For each of 10 films with (11-20) faces, the file records the surface energy and mean nearest-neighbour distance as calculated with PET-OMAD-S using UPET 0.3.1.

\begin{tabular}{lrrrr}
\hline
crystal & crystal structure & film & surface energy (J/m²) & mean nearest-neighbour distance (Å) \\
\hline
ZrTiGe2(11-20) & R-3m & 5.7 Å & 1.9 & 2.55 \\
IrRu(11-20) & WC type & 5.5 Å & 3.6 & 2.54 \\
AlCu(11-20) & R-3m & 4.1 Å & 1.5 & 2.53 \\
Zn2CdHgS4(11-20) & P3m1 & 9.8 Å & 0.3 & 2.34 \\
LiGaSe2(11-20) & R3m & 4.1 Å & 0.2 & 2.34 \\
ZrTiC2(11-20) & R-3m & 8.0 Å & 3.5 & 2.13 \\
B3SbP2(11-20) & P3m1 & 10.2 Å & 1.3 & 1.98 \\
HfSiC2(11-20) & R3m & 6.6 Å & 1.6 & 1.92 \\
Ti3AlN4(11-20) & P3m1 & 4.8 Å & 1.8 & 1.88 \\
MgBC(11-20) & P-6m2 & 4.3 Å & 1.7 & 1.83 \\
\hline
\end{tabular}

There is no discernible trend connecting surface energy with mean nearest-neighbour distance in this set. At 2.55 Å, the mean nearest-neighbour distance of ZrTiGe2(11-20) is the largest in the table, whereas that of MgBC(11-20), at 1.83 Å, is the smallest.